This table reports calculated band gap, lattice parameter a and density for 6 crystals of space group Fm-3m that contain oxygen. The calculations were made with PBE in Quantum ESPRESSO.

```
crystal     band gap (eV)  a (Å)  density (g/cm³)
TaPb2AsO6           0.944   8.26            9.029
In6PtGe2O9          1.386  10.22            7.290
Ba2CaIrO6           0.000   8.45            6.640
Ba2TiRuO6           0.000   8.06            6.593
Ca2HfSnO6           3.553   8.17            5.759
Ca2LiReO6           1.710   7.73            5.306
```

Crystals with a higher density mostly have a larger lattice parameter a as well. Compared with In6PtGe2O9, TaPb2AsO6 has a higher density, 9.029 g/cm³ against 7.290 g/cm³. Its lattice parameter a, however, is smaller: 8.26 Å for TaPb2AsO6 and 10.22 Å for In6PtGe2O9.

Of the crystals in the table, In6PtGe2O9 has the largest lattice parameter a (10.22 Å) and Ca2LiReO6 the smallest (7.73 Å). The mean lattice parameter a is 8.12 Å for the 3 crystals that contain calcium and 8.85 Å for the others. With PBE, volumes are usually slightly overestimated, which makes the densities slightly too low.